Maximum atomic spin moment and degree of spin polarisation near the Fermi level of crystals of space group C2/m

Using FLEUR MaX-R8.1 with PBEsol, we calculated the maximum atomic spin moment and degree of spin polarisation near the Fermi level of 11 crystals of space group C2/m. The table summarises these values. Unlike the other columns, the mean atomic mass needs no calculation of the crystal. The formula fixes it.

```
crystal,max. spin moment of an atom (μB),mean atomic mass (u),degree of spin polarisation (%)
Ti3Cr2N5,1.95,31.76,14.2
FeNi,2.55,57.27,54.8
Co4Ni,1.67,58.89,72.4
Mn2Cu3,3.01,60.10,25.0
V3Se4,1.53,66.96,10.4
Ni4Pd,0.71,68.24,79.7
SrZrFe4Ge4,1.89,69.27,4.2
CoRh,1.54,80.92,1.2
FeCoPt,2.79,103.29,61.1
NiAu,0.39,127.83,59.3
CoPt2Rh,1.97,138.00,13.4
```

We find no clear connection between the mean atomic mass and the maximum atomic spin moment in these crystals.